### Calculated bulk modulus and elastic constant C13 of crystals of space group P4/mmm

The table lists bulk modulus and elastic constant C13 for 14 crystals of space group P4/mmm, calculated with r2SCAN in the unnamed code.

\begin{tabular}{lrr}
\hline
crystal & bulk modulus (GPa) & C13 (GPa) \\
\hline
InAlN2 & 221.06 & 157.55 \\
HfNbGe2 & 134.88 & 45.16 \\
TaNbW2 & 251.45 & 188.21 \\
AlCo2Mo & 237.82 & 160.29 \\
BaSrAsCl & 36.55 & 8.62 \\
K3Ta2NbO9 & 204.51 & 82.12 \\
Mg5ZnO6 & 170.94 & 106.27 \\
BaSrBiCl & 28.70 & 5.78 \\
Ta2SiC & 222.65 & 86.58 \\
Nb3Al5 & 142.57 & 95.58 \\
Sc2GaCo & 90.97 & 74.53 \\
Al4Ni3Ru & 187.65 & 143.70 \\
TaNbRu2 & 248.57 & 181.97 \\
BaSrSbCl & 30.91 & 6.19 \\
\hline
\end{tabular}

- Of all entries, TaNbW2 has the highest bulk modulus (251.45 GPa) and BaSrBiCl the lowest (28.70 GPa).
- The bulk modulus is mostly higher where the elastic constant C13 is higher.
- Against this tendency, the elastic constant C13 of Al4Ni3Ru exceeds that of Ta2SiC (143.70 GPa against 86.58 GPa), while its bulk modulus is lower: 187.65 GPa against 222.65 GPa.